For 6 sheets that contain tin, the mean nearest-neighbour distance and in-plane Young's modulus were computed at the MACE-MPA-0 level with MACE 0.3.16. The results are collected in the table.

```
crystal,mean nearest-neighbour distance (Å),in-plane Young's modulus (N/m)
GeSnSe2S2,2.544,58
SnS2,2.598,64
TiSnS4,2.491,55
HfSnS4,2.571,65
ZrSnTe4,2.938,29
ScSnSbTe4,3.006,60
```

The mean nearest-neighbour distance ranges from 2.491 Å for TiSnS4 to 3.006 Å for ScSnSbTe4. The values in the table give no indication of a clear link between the in-plane Young's modulus and the mean nearest-neighbour distance.